Formation energy, band gap, density and volume per atom of crystals that contain aluminium, computed values

All formation energy, band gap, density and volume per atom values for the 10 crystals that contain aluminium below were calculated in SIESTA at the WC level.

| crystal | formation energy (eV/atom) | band gap (eV) | density (g/cm³) | volume per atom (Å³) |
|---|---|---|---|---|
| TaAlO4 (Pbcn) | -3.080 | 3.223 | 7.493 | 10.0 |
| AlGa3O6 (R3) | -2.235 | 3.065 | 5.773 | 9.6 |
| AlSb (zinc blende) | -0.144 | 1.209 | 4.165 | 29.6 |
| Al2Ga3InAs5P (Cm) | -0.356 | 0.592 | 4.585 | 23.6 |
| InAlSb2 (R3m) | -0.097 | 0.372 | 4.955 | 32.3 |
| AlSb6As3P4 (R3m) | 0.150 | 0.000 | 4.403 | 29.8 |
| AlCu (P4/mmm) | -0.058 | 0.000 | 5.510 | 13.6 |
| AlCu (P4/nmm) | -0.151 | 0.000 | 5.675 | 13.2 |
| Al5Mo (P6_322) | -0.237 | 0.000 | 4.188 | 15.3 |
| ZnAl3FeNi3 (P4mm) | -0.481 | 0.000 | 6.711 | 11.7 |

Among the entries, AlSb6As3P4 has the highest formation energy at 0.150 eV/atom, while TaAlO4 has the lowest, at -3.080 eV/atom. There is a general tendency for the volume per atom to be larger in crystals whose formation energy is higher. This is not without exceptions. AlCu (P4/mmm), whose formation energy of -0.058 eV/atom is higher than that of AlSb (-0.144 eV/atom), has a volume per atom of 13.6 Å³, which is smaller than the 29.6 Å³ of AlSb.